Computed maximum zone-centre phonon frequency without LO shift and Fermi velocity for crystals of space group Cmmm

We calculate maximum zone-centre phonon frequency without LO shift and Fermi velocity for 11 crystals of space group Cmmm with PBE, running GPAW 26.7.0, and list the results below.

```
crystal  max. phonon at Γ, no LO shift (cm⁻¹)  mean Fermi velocity (×10⁵ m/s)
TiTa                                    171.4                            3.45
TaCr                                    234.0                            5.03
AgRe                                    177.5                            5.30
TaNb                                    163.9                            5.17
NbV                                     224.5                            3.93
TiMo                                    229.5                            4.32
TiW                                     231.9                            3.97
NbRe                                    233.8                            6.88
HfW                                     151.7                            4.94
Hf2AlGa                                 291.4                            4.46
NbW                                     225.8                            7.09
```

The Fermi velocity does not follow the maximum zone-centre phonon frequency without LO shift in any clear way here.